Calculated ionisation energy, electron affinity and band gap for 8 films with (0001) faces. Method PBE, program SIESTA. Input structures: relaxed with PBEsol.

\begin{tabular}{lrrrrr}
\hline
crystal & crystal structure & film & ionisation energy (eV) & electron affinity (eV) & band gap (eV) \\
\hline
GeSb2Te2Se2(0001) & R-3m & 13.0 Å & 4.086 & 3.6 & 0.49 \\
Ge(0001) & P6\_3/mmc & 13.2 Å, H-capped & 4.297 & 3.9 & 0.37 \\
Al3GaO6(0001) & – & 9 Å, Ga at the surface & 6.340 & 2.3 & 4.07 \\
Si3N4(0001) & P6\_3/m & 4.4 Å & 5.778 & 4.6 & 1.20 \\
Lu2S3(0001) & R-3c & 6.0 Å & 4.559 & 2.9 & 1.69 \\
GaInO3(0001) & R-3 & 14.1 Å & 6.147 & 4.3 & 1.83 \\
Sc2O3(0001) & R-3c & 7.1 Å & 8.335 & 3.5 & 4.84 \\
Al2O3(0001) & R-3c & 6.5 Å & 7.052 & 1.8 & 5.25 \\
\hline
\end{tabular}

Range of band gap: from 0.37 eV for Ge(0001) to 5.25 eV for Al2O3(0001). Crystals with a larger band gap mostly have a higher ionisation energy as well. Counterexample: band gap of GeSb2Te2Se2(0001) is larger than that of Ge(0001) (0.49 eV, 0.37 eV), yet the ionisation energy of GeSb2Te2Se2(0001) is lower (4.086 eV, 4.297 eV). Mean band gap: 4.00 eV for the 4 crystals that contain oxygen, 0.94 eV for the others.